The band gap, ionisation energy and electron affinity of films that contain indium

The table below lists the band gap, ionisation energy and electron affinity of 9 films that contain indium, all calculated at the PBEsol level with SIESTA 5.4.2. Before these calculations, the structures were relaxed using PBE.

```
crystal            crystal structure    film  band gap (eV)  ionisation energy (eV)  electron affinity (eV)
In2TeS(100)                   Pmn2_1   6.4 Å            0.4                   5.306                     4.9
InBPN(11-20)                     R3m   6.8 Å            0.6                   4.857                     4.3
GaInAs2(100)                      C2  14.8 Å            0.6                   4.872                     4.3
Ga3InAs4(010)                     Cm  10.4 Å            1.0                   4.997                     4.0
GaInP2(11-20)                   P3m1   6.1 Å            1.1                   5.485                     4.4
In5AsP4(100)                    Imm2   8.5 Å            1.2                   5.080                     3.8
Ga2In3AsP4(11-20)                R3m   8.2 Å            1.3                   5.115                     3.8
GaInN2(110)                    I-42d   3.4 Å            1.5                   5.541                     4.0
AgInTe2(11-20)                   R3m   4.7 Å            1.5                   5.427                     3.9
```

Averaged over the 4 crystals that contain arsenic, the electron affinity is 4.0 eV, compared with 4.3 eV for the others. There is a general tendency for the electron affinity to be smaller in those crystals whose band gap is larger. Compare GaInN2(110) with In5AsP4(100). With 1.5 eV against 1.2 eV, GaInN2(110) has a larger band gap, yet its electron affinity of 4.0 eV is larger than the 3.8 eV of In5AsP4(100).